**Crystals that contain niobium, calculated volume per atom, formation energy and density**

The volume per atom, formation energy and density shown here for 12 crystals that contain niobium are calculated values. Quantum ESPRESSO 7.5 was used, with PBEsol as the method. The mean atomic mass column is obtained from the formula alone, not from the calculations.

```
crystal      structure  volume per atom (Å³)  formation energy (eV/atom)  mean atomic mass (u)  density (g/cm³)
Ti3Nb3C4         P-3m1                 12.51                     −0.5969                 47.04             6.24
ZrTiNb4Si12         P2                 14.56                     −0.6646                 47.10             5.37
TaNbO5            Pmmm                 13.69                     −2.8036                 50.55             6.13
Hf2Ti3NbN6        C2/m                 10.26                     −1.8187                 56.46             9.14
Nb2PC         P6_3/mmc                 13.31                     −0.8997                 57.20             7.13
Cs2NbSbO6       P4/mmm                 13.87                     −1.8681                 57.65             6.90
HfNb2VC4           R3m                 10.73                     −0.6698                 57.91             8.96
Ti2NbW3N6         P3m1                  9.88                     −0.9983                 68.68            11.54
YNbPb2O6        P4/mmm                 14.50                     −2.1928                 69.22             7.93
Ta5NbC6           Pmmm                 10.95                     −0.6755                 89.14            13.52
NbV5Pt2          P-4m2                 14.03                     −0.4173                 92.22            10.92
ZrTa3Nb2N3          Cm                 13.47                     −1.1557                 95.77            11.81
```

Crystals with a higher density tend to have a higher mean atomic mass as well. Hf2Ti3NbN6 and Cs2NbSbO6 go against this. Although the density of Hf2Ti3NbN6 (9.14 g/cm³) is higher than that of Cs2NbSbO6 (6.90 g/cm³), a lower mean atomic mass is obtained for Hf2Ti3NbN6: 56.46 u against 57.65 u. For Cs2NbSbO6 and Hf2Ti3NbN6, the ordering in density is set by the volume per atom. The atoms of Cs2NbSbO6 take up more room (13.87 Å³ against 10.26 Å³), and this outweighs their higher mass, since density is the ratio of the two. For Ta5NbC6, a density of 13.52 g/cm³ is calculated, which is the highest in the table. The lowest density is that of ZrTiNb4Si12, 5.37 g/cm³.